## Calculated band gap and electron affinity for films with (11-20) faces

The table below holds calculated values of band gap and electron affinity for 11 films with (11-20) faces. All of them come from revPBE runs in SIESTA. The calculations start from structures already relaxed with PBEsol.

| crystal | crystal structure | film | band gap (eV) | electron affinity (eV) |
|---|---|---|---|---|
| MnCdTe2(11-20) | P-3m1 | 4.1 Å | 0.66 | 4.38 |
| In2AsN(11-20) | P3m1 | 7.7 Å | 0.49 | 4.20 |
| InCuO2(11-20) | R-3m | 6.6 Å | 0.43 | 3.98 |
| HgCdSe2(11-20) | P3m1 | 6.5 Å | 1.73 | 3.86 |
| GeTe(11-20) | R3m | 12.5 Å | 0.63 | 3.81 |
| CdHgTeS(11-20) | R3m | 6.6 Å | 1.55 | 3.64 |
| CaFeSO(11-20) | P6_3mc | 5.6 Å | 0.26 | 3.35 |
| Si5Sn(11-20) | P3m1 | 6.0 Å, H-capped | 1.55 | 3.22 |
| GaAlN2(11-20) | P3m1 | 9.4 Å | 2.48 | 3.13 |
| ZrZnO3(11-20) | R3c | 5.3 Å | 3.28 | 2.89 |
| LuYO3(11-20) | P3m1 | 7.2 Å | 3.06 | 0.92 |

The electron affinity ranges from 0.92 eV for LuYO3(11-20) to 4.38 eV for MnCdTe2(11-20). The band gap and the electron affinity largely move in opposite directions. Compare MnCdTe2(11-20) with CaFeSO(11-20): MnCdTe2(11-20) has the larger band gap (0.66 eV versus 0.26 eV) but the larger electron affinity (4.38 eV versus 3.35 eV).